The table lists band gap and electron affinity for 10 films with (10-10) faces. All values were calculated with HSE06@PBE in GPAW 26.7.0. All structures had first been relaxed using r2SCAN.

| crystal | crystal structure | film | band gap (eV) | electron affinity (eV) |
|---|---|---|---|---|
| BeS(10-10) | wurtzite | 11.8 Å | 4.52 | 2.50 |
| SiC(10-10) | wurtzite | 5.4 Å, H-capped | 4.48 | 1.20 |
| AlN(10-10) | wurtzite | 13.6 Å | 4.02 | 2.52 |
| MgS(10-10) | P6_3mc | 6.9 Å | 3.83 | 3.53 |
| HfGeO4(10-10) | P6_3mc | 5.2 Å | 2.94 | 4.08 |
| Cd2SeS(10-10) | P6_3mc | 3.7 Å | 2.50 | 3.72 |
| HgSe(10-10) | P3_121 | 9.8 Å | 1.94 | 4.43 |
| ZnS(10-10) | P6_3mc | 4.4 Å | 1.80 | 3.87 |
| NaLaTe2(10-10) | R-3m | 5.3 Å | 1.70 | 3.23 |
| CdS(10-10) | NiAs type | 13.2 Å | 1.27 | 5.04 |

- For CdS(10-10) the electron affinity is 5.04 eV, the largest value here. For SiC(10-10) it is 1.20 eV, the smallest value.
- A larger band gap tends to go with a smaller electron affinity. This is a tendency, not a strict rule.
- HfGeO4(10-10) and NaLaTe2(10-10) go against this tendency. HfGeO4(10-10) has the larger band gap of the two (2.94 eV against 1.70 eV). Yet its electron affinity is larger: 4.08 eV against 3.23 eV.